**Crystals that contain gallium: elastic constant C44 and elastic constant C11**

Listed below are the elastic constant C44 and elastic constant C11 of 16 crystals that contain gallium, as calculated in VASP 6.6.1 with r2SCAN+rVV10.

```
crystal    structure  C44 (GPa)  C11 (GPa)
GaP            P-6m2        9.0        223
GaTlSe2       I4/mcm       13.4         51
GaIn3Sb4       P-43m       30.3         69
ScGa3     Cu3Au type       42.0        155
GaIn3As4       P-43m       42.0         92
Ga3AsP2         P3m1       47.9        168
GaIn3P4        P-43m       51.1        110
Ga3P2N          P3m1       53.7        184
Ga3As2P        I-4m2       62.8        154
Lu2MgGa      Heusler       63.9         78
Y6AlGaC2       Fm-3m       66.3        192
BaGaO2F       P4/mmm       89.9        260
ScGaN2          R-3m       95.9        449
GaIn3N4        P-43m       96.0        204
GaInN2          R-3m      116.2        375
GaNi3     Cu3Au type      136.3        273
```

- As a general tendency, rather than a rule, the crystals with a higher elastic constant C11 are also those with a higher elastic constant C44.
- The tendency does not hold for GaP and Lu2MgGa. The elastic constant C11 is 223 GPa for GaP and 78 GPa for Lu2MgGa, but the elastic constant C44 of GaP, 9.0 GPa, is lower than the 63.9 GPa of Lu2MgGa.
- Averaged over the 4 crystals that contain nitrogen, the elastic constant C44 is 90.5 GPa. For the others, the mean is 54.6 GPa.
- Among these crystals, the elastic constant C44 is highest for GaNi3 (136.3 GPa) and lowest for GaP (9.0 GPa).